## Worked example: band gap and mean nearest-neighbour distance of crystals of space group P-42m

Below are 12 crystals of space group P-42m. For each one the band gap and mean nearest-neighbour distance were calculated with LDA, using SIESTA.

\begin{tabular}{lrr}
\hline
crystal & band gap (eV) & mean nearest-neighbour distance (Å) \\
\hline
Zr2HfTiO8 & 3.38 & 1.979 \\
Si6SnC & 0.00 & 2.148 \\
ZrHf3O8 & 4.21 & 2.052 \\
Ti4H5 & 0.00 & 1.850 \\
Zr3HfO8 & 4.01 & 2.060 \\
Zr4H5 & 0.00 & 2.026 \\
Zn4Te2SeS & 1.15 & 2.405 \\
Ba3CaZr4O12 & 3.40 & 2.194 \\
BaCa3Zr4O12 & 3.69 & 2.151 \\
Li2AuAsTe4 & 0.00 & 2.646 \\
Ca4SiI2Br2 & 0.34 & 2.931 \\
Mg4Te2SeS & 1.92 & 2.566 \\
\hline
\end{tabular}

Compare the mean nearest-neighbour distance with the band gap. No clear pattern appears.

Band gaps calculated with LDA are usually smaller than measured ones. Keep in mind that calculations of this kind cannot tell us whether every crystal here can be made. Some are known only on paper.